This screening covered 8 crystals that contain germanium. Their mean nearest-neighbour distance and density were computed with MACE-MPA-0 in MACE and are collected in the table.

| crystal | mean nearest-neighbour distance (Å) | density (g/cm³) |
|---|---|---|
| GeSnO4 (R-3m) | 1.788 | 2.8 |
| Mg2SiGeN4 (P2_1) | 1.868 | 3.7 |
| Y2MgGeO6 (P4/mmm) | 2.011 | 5.5 |
| Ti2GeSnO6 (P4/mmm) | 2.114 | 5.3 |
| LiNi3Cu3Ge (Amm2) | 2.515 | 7.9 |
| Ga2GeTe (R3m) | 2.540 | 5.2 |
| SiGe4Pb3 (P3m1) | 2.591 | 6.6 |
| Ge3Sn (Cmmm) | 2.713 | 6.3 |

Sorting the table by mean nearest-neighbour distance shows the density mostly increasing along with it. The rule does not hold for every pair. Although Ga2GeTe has the larger mean nearest-neighbour distance (2.540 Å, compared with 2.011 Å for Y2MgGeO6), its density of 5.2 g/cm³ is lower than the 5.5 g/cm³ of Y2MgGeO6.